### Results for films that contain sulfur, minimum direct gap, surface energy, mean nearest-neighbour distance and electron affinity

With WC in SIESTA 5.4.2, the minimum direct gap, surface energy, mean nearest-neighbour distance and electron affinity were calculated for 6 films that contain sulfur. The results are listed in the table.

| crystal | crystal structure | film | minimum direct gap (eV) | surface energy (J/m²) | mean nearest-neighbour distance (Å) | electron affinity (eV) |
|---|---|---|---|---|---|---|
| HgS(10-10) | wurtzite | 3.6 Å | 1.4 | 0.3 | 2.48 | 3.870 |
| CdZnS2(11-20) | R3m | 8.0 Å | 2.2 | 0.5 | 2.35 | 3.813 |
| PbS(001) | rock salt | 15.0 Å | 0.7 | 0.3 | 2.86 | 3.590 |
| Ge4SnTe4S(11-20) | R3m | 6.3 Å | 0.6 | 0.5 | 2.66 | 4.245 |
| CdS(10-10) | P6_3mc | 7.3 Å | 1.4 | 0.5 | 2.46 | 4.532 |
| SnS2(110) | I-42d | 7.8 Å | 1.5 | 0.6 | 2.37 | 4.893 |

Of all entries, the electron affinity of SnS2(110) is largest (4.893 eV). That of PbS(001) is smallest (3.590 eV). Crystals with a larger electron affinity mostly have a higher surface energy as well. This is a tendency, not a strict rule. Against this tendency, the surface energy of HgS(10-10) (0.3 J/m²) is lower than that of CdZnS2(11-20) (0.5 J/m²), although HgS(10-10) has a larger electron affinity (3.870 eV against 3.813 eV).